This table holds calculated values of the Fermi velocity, net spin moment per atom and degree of spin polarisation near the Fermi level for 21 crystals of two elements, obtained with WC in GPAW. The calculations start from crystal structures relaxed with PBEsol.

| crystal | structure | mean Fermi velocity (×10⁵ m/s) | net moment per atom (μB) | degree of spin polarisation (%) |
|---|---|---|---|---|
| Co3Ir | Pmm2 | 2.608 | 1.127 | 1 |
| Co3Ir | P-6m2 | 2.605 | 1.214 | 1 |
| CoRh | C2/m | 2.740 | 0.827 | 2 |
| Fe3Rh | Fm-3m | 2.707 | 2.220 | 4 |
| Ti3Co | P4/mmm | 2.311 | 0.078 | 5 |
| CoRh | R-3m | 3.521 | 1.013 | 12 |
| Fe3Co | P4/mmm | 2.836 | 2.244 | 15 |
| Fe3Si | Fm-3m | 1.912 | 1.122 | 22 |
| AlFe3 | Fm-3m | 2.347 | 1.405 | 26 |
| Fe3Sn | Fm-3m | 3.306 | 1.511 | 32 |
| Fe2Si | I4/mmm | 2.812 | 0.720 | 32 |
| GaFe3 | Fm-3m | 2.541 | 1.450 | 33 |
| CoPt3 | Cu3Au type | 3.336 | 0.684 | 40 |
| CrSe | NiAs type | 3.358 | 1.631 | 44 |
| CoRh | CsCl type | 2.907 | 1.489 | 51 |
| Ni3Pt | Cu3Au type | 2.576 | 0.583 | 61 |
| MnNi | CsCl type | 3.202 | 2.136 | 63 |
| Co3Ni | P-6m2 | 3.034 | 1.370 | 67 |
| CoNi | R-3m | 3.466 | 1.115 | 70 |
| CoAg3 | Pmm2 | 2.623 | 0.423 | 71 |
| MnCo | CsCl type | 3.316 | 1.988 | 80 |

Comparing the net spin moment per atom with the Fermi velocity, we see no consistent pattern in this table. Although Co3Ir (Pmm2) and CoNi share almost the same net spin moment per atom (1.127 μB and 1.115 μB), their Fermi velocity is clearly different, 2.608 ×10⁵ m/s and 3.466 ×10⁵ m/s. Fe3Co has the largest net spin moment per atom in the table, 2.244 μB, and Ti3Co has the smallest, 0.078 μB.